### Elastic constant C13, Poisson's ratio, elastic constant C33 and mean nearest-neighbour distance of crystals that contain sulfur from calculation

This table gives the elastic constant C13, Poisson's ratio, elastic constant C33 and mean nearest-neighbour distance of 17 crystals that contain sulfur. Every value was computed with PET-OMat-S+D3(BJ) using UPET 0.3.1.

| crystal | structure | C13 (GPa) | Poisson's ratio | C33 (GPa) | mean nearest-neighbour distance (Å) |
|---|---|---|---|---|---|
| LuScB2S6 | R-3 | 55.80 | 0.32 | 79 | 1.97 |
| In4SeC2S | I-4 | 61.23 | 0.30 | 102 | 2.30 |
| ZnSnS3 | R-3 | 20.66 | 0.32 | 37 | 2.33 |
| AlInS3 | R3c | 57.23 | 0.33 | 117 | 2.42 |
| WMo3Se2S6 | P-6m2 | 14.09 | 0.24 | 62 | 2.43 |
| MoSeS | R3m | 17.95 | 0.25 | 64 | 2.44 |
| ZnHg2S3 | I-4m2 | 54.56 | 0.36 | 79 | 2.45 |
| HfTiS4 | P-3m1 | 11.52 | 0.22 | 54 | 2.48 |
| HgSnS3 | R-3 | 22.28 | 0.36 | 46 | 2.51 |
| MoTeS | R3m | 27.10 | 0.28 | 96 | 2.52 |
| InS | R3m | 12.21 | 0.25 | 40 | 2.54 |
| HfS2 | CdI2 type | 10.23 | 0.22 | 52 | 2.54 |
| HfSn2S6 | R-3 | 15.55 | 0.26 | 43 | 2.57 |
| Cd3HgSe3S | R3m | 37.45 | 0.38 | 77 | 2.59 |
| GeSnSe3S | P3m1 | 16.46 | 0.30 | 48 | 2.61 |
| In4Se3S | R3m | 11.56 | 0.29 | 32 | 2.63 |
| HfSnSe3S | P3m1 | 12.81 | 0.24 | 43 | 2.65 |

As a rule, though not always, the entries with a higher Poisson's ratio also show a higher elastic constant C13. For HgSnS3 (Poisson's ratio 0.36, elastic constant C13 22.28 GPa) and In4SeC2S (Poisson's ratio 0.30, elastic constant C13 61.23 GPa), the tendency fails: the higher Poisson's ratio belongs to HgSnS3, yet its elastic constant C13 is lower. Averaged over the 3 crystals that contain mercury, the Poisson's ratio is 0.37. For the rest, it is 0.27.